We report calculated elastic constant C11, Young's modulus and bulk modulus for 10 crystals of two elements. Calculations used optB86b-vdW in VASP.

| crystal | structure | C11 (GPa) | Young's modulus (GPa) | bulk modulus (GPa) |
|---|---|---|---|---|
| NbGe | rock salt | 350 | 142 | 147 |
| YN | rock salt | 343 | 304 | 168 |
| AlPt7 | Fm-3m | 325 | 190 | 253 |
| Ni3Pt | Cu3Au type | 296 | 247 | 219 |
| Rh2Sb | antifluorite | 251 | 143 | 171 |
| YAs | rock salt | 197 | 133 | 81 |
| CuPd | CsCl type | 194 | 136 | 170 |
| ScN | zinc blende | 175 | 118 | 146 |
| SnBi | rock salt | 123 | 59 | 50 |
| ThSn3 | Cu3Au type | 101 | 85 | 74 |

The bulk modulus of AlPt7, 253 GPa, is the maximum of the set. The minimum, 50 GPa, belongs to SnBi. Crystals with a higher Young's modulus tend to have a higher bulk modulus. Compared with AlPt7, YN has a higher Young's modulus (304 GPa against 190 GPa), while its bulk modulus is lower (168 GPa against 253 GPa).